A data brief on crystals that contain oxygen: transverse speed of sound, net spin moment per atom and Poisson's ratio

The transverse speed of sound, net spin moment per atom and Poisson's ratio shown for the following 7 crystals that contain oxygen were obtained by calculation, with PBE as the method and the unnamed code as the code. The mean atomic mass is not a result of the calculations. It follows directly from the formula.

| crystal | structure | transverse speed of sound (km/s) | net moment per atom (μB) | Poisson's ratio | mean atomic mass (u) |
|---|---|---|---|---|---|
| CaLaFe2O6 | Fm-3m | 3.881 | 0.645 | 0.278 | 38.67 |
| Ba2NbRuO6 | Fm-3m | 3.505 | 0.100 | 0.280 | 56.46 |
| MnNiO3 | R-3 | 4.166 | 0.200 | 0.280 | 32.33 |
| KHf2TiO6 | Fm-3m | 3.538 | 0.100 | 0.281 | 53.99 |
| BaCaRu2O6 | Fm-3m | 3.526 | 0.367 | 0.289 | 47.55 |
| HfTiNi2O6 | R3 | 3.213 | 0.400 | 0.315 | 43.97 |
| YVO3 | cubic perovskite | 2.990 | 0.230 | 0.337 | 37.57 |

Among these crystals, MnNiO3 has the highest transverse speed of sound (4.166 km/s) and YVO3 the lowest (2.990 km/s). On the whole, the Poisson's ratio and the transverse speed of sound move in opposite directions: a higher Poisson's ratio mostly goes with a lower transverse speed of sound. One exception is KHf2TiO6. Its Poisson's ratio of 0.281 is higher than the 0.280 of Ba2NbRuO6, but its transverse speed of sound, 3.538 km/s, is higher than that of Ba2NbRuO6, 3.505 km/s.

These results say nothing about whether each crystal can actually be made. Some are known only from calculations.